For 9 crystals of space group P6_3/mmc that contain nitrogen, the volume per atom and density were calculated with MACE-MPA-0 in MACE. The results are listed in the table below. The mean atomic mass is not a calculated result. It follows directly from the chemical formula.

```
crystal,mean atomic mass (u),volume per atom (Å³),density (g/cm³)
VBeN2,22.0,7.581,4.817
ScN,29.5,13.384,3.658
TiMoN2,43.0,9.871,7.227
MnMoN2,44.7,9.358,7.936
TiMo3N4,49.0,9.981,8.147
Zr2VN,61.8,15.789,6.505
InGe2N,68.5,18.207,6.249
WN2,70.6,9.202,12.744
Hf2InN,121.5,16.800,12.004
```

- No crystal in the table exceeds the density of WN2, which is 12.744 g/cm³, and none falls below that of ScN, which is 3.658 g/cm³.
- There is a general tendency for the density to be higher where the mean atomic mass is higher.
- Compare InGe2N (mean atomic mass 68.5 u, density 6.249 g/cm³) with MnMoN2 (mean atomic mass 44.7 u, density 7.936 g/cm³). The mean atomic mass is higher for InGe2N, but the density is lower, contrary to the tendency.
- The atoms of InGe2N are heavier, yet InGe2N is less dense than MnMoN2. The reason is the volume per atom: 18.207 Å³ for InGe2N against 9.358 Å³ for MnMoN2. Density is mean atomic mass divided by volume per atom, so the extra volume more than offsets the extra mass.